## Worked example: density and formation energy of crystals of space group P-4m2

The table below lists the density and formation energy of 9 crystals of space group P-4m2, all calculated with PBE in VASP 6.6.1.

| crystal | density (g/cm³) | formation energy (eV/atom) |
|---|---|---|
| Zr2NbGeO8 | 5.84 | -2.62 |
| HfNbSn2O8 | 7.57 | -2.24 |
| TiSnO4 | 5.80 | -2.20 |
| Cs3KTa2Cl12 | 3.52 | -1.67 |
| Zr2HfGeS8 | 4.61 | -0.96 |
| Tl2Cd2I3Cl3 | 4.85 | -0.83 |
| RbTiCuN2 | 4.37 | -0.53 |
| Si5Ge6Sn | 4.17 | 0.06 |
| GaSbP2 | 4.13 | 0.13 |

In this set, no crystal has a formation energy above that of GaSbP2 (0.13 eV/atom), and none has one below that of Zr2NbGeO8 (-2.62 eV/atom). If we order the crystals by formation energy, the density mostly falls along the list. Not every pair follows this. Although RbTiCuN2 has a higher formation energy than Cs3KTa2Cl12 (-0.53 eV/atom against -1.67 eV/atom), its density is higher (4.37 g/cm³ against 3.52 g/cm³). The formation energy is -2.24 eV/atom for HfNbSn2O8 and -2.20 eV/atom for TiSnO4, nearly the same. The density, however, is 7.57 g/cm³ for the first and 5.80 g/cm³ for the second. Of the crystals in the table, 3 contain oxygen. Their mean formation energy is -2.35 eV/atom, compared with -0.63 eV/atom for all the others.